The density of states near the Fermi level and Fermi velocity given here for 8 crystals of space group P4/mmm that contain tungsten came from PBE calculations run in CP2K. Before these calculations, all structures were relaxed with PBEsol. The mean atomic mass was worked out from the formula and was not part of the computed results.

| crystal | DOS within 0.2 eV of the Fermi level (states/eV per atom) | mean Fermi velocity (×10⁵ m/s) | mean atomic mass (u) |
|---|---|---|---|
| NiW | 0.9 | 3.98 | 121 |
| CoW | 0.6 | 5.29 | 121 |
| Al2CoW | 0.5 | 4.14 | 74 |
| TiCu2W | 1.0 | 3.41 | 90 |
| TiCo2W | 1.0 | 3.06 | 87 |
| TiNi2W | 0.9 | 2.98 | 87 |
| ZnAlW2 | 0.7 | 5.42 | 115 |
| TiIr2W | 0.8 | 4.49 | 154 |

The Fermi velocity was highest for ZnAlW2 and lowest for TiNi2W, with values of 5.42 ×10⁵ m/s and 2.98 ×10⁵ m/s. In most pairs of crystals, the one with the higher Fermi velocity had the lower density of states near the Fermi level. TiCu2W and TiNi2W did not fit this. The Fermi velocity of TiCu2W was higher (3.41 ×10⁵ m/s against 2.98 ×10⁵ m/s), but its density of states near the Fermi level, 1.0 states/eV per atom, was higher than the 0.9 states/eV per atom of TiNi2W. ZnAlW2 compared with Al2CoW is an exception too. Although the Fermi velocity of ZnAlW2 is higher (5.42 ×10⁵ m/s against 4.14 ×10⁵ m/s), its density of states near the Fermi level is higher: 0.7 states/eV per atom against 0.5 states/eV per atom. Averaged over the 4 crystals that contain titanium, the Fermi velocity was 3.49 ×10⁵ m/s. For the remaining crystals the mean was 4.71 ×10⁵ m/s.